# Numerical experiment: band gaps of crystals of space group P-3m1

EV93 calculations in VASP supplied the band gaps of the 6 crystals of space group P-3m1 in the following table. Before these calculations, all structures were relaxed with r2SCAN. The column of mean atomic mass derives from the formula alone, not from the calculations.

| crystal | band gap (eV) | mean atomic mass (u) |
|---|---|---|
| BaSrCa2Nb2O9 | 3.39 | 42 |
| SrCa3Nb2O9 | 3.33 | 36 |
| Ba3SrNb2O9 | 3.18 | 55 |
| Ba2SrCaNb2O9 | 3.16 | 49 |
| SiGe | 0.47 | 50 |
| Ru2SiGe | 0.00 | 76 |

On the whole, the band gap is smaller where the mean atomic mass is higher. The tendency fails for BaSrCa2Nb2O9 relative to SrCa3Nb2O9: the mean atomic mass is higher for BaSrCa2Nb2O9 (42 u, as against 36 u), whereas the band gap is larger (3.39 eV, as against 3.33 eV). The calculations cannot tell whether each of these crystals can be made, and a number of them are purely hypothetical.